The values in the table are computed ones: the effective electron mass, density and mean nearest-neighbour distance of 10 crystals that contain indium, from vdW-DF-cx runs in SIESTA.

```
crystal           electron mass (mₑ)  density (g/cm³)  mean nearest-neighbour distance (Å)
ScInO3 (C2/m)                   0.41            5.391                                2.060
ScAlIn2N4 (Cmmm)                0.14            6.452                                2.202
GaInS2 (R3m)                    0.15            4.290                                2.464
InB2N3 (Fmm2)                   0.40            4.573                                1.573
In2B3N5 (Fmm2)                  0.48            4.883                                1.584
ScInH2F2 (R3m)                  0.30            3.540                                2.037
InSe (C2/m)                     0.20            6.141                                2.706
AlGaIn2O6 (Cm)                  0.22            5.947                                1.936
ScGa2InO6 (R3)                  0.28            5.882                                1.994
Ga3InSe3S (P3m1)                0.11            4.910                                2.502
```

In2B3N5 has the largest effective electron mass in the table, at 0.48 mₑ, and Ga3InSe3S has the smallest effective electron mass, at 0.11 mₑ. There is a tendency in the table: a larger effective electron mass mostly comes with a smaller mean nearest-neighbour distance. The tendency does not hold for ScInO3 and AlGaIn2O6. The effective electron mass of ScInO3 is larger, 0.41 mₑ compared with 0.22 mₑ, but its mean nearest-neighbour distance, 2.060 Å, is larger than that of AlGaIn2O6, 1.936 Å.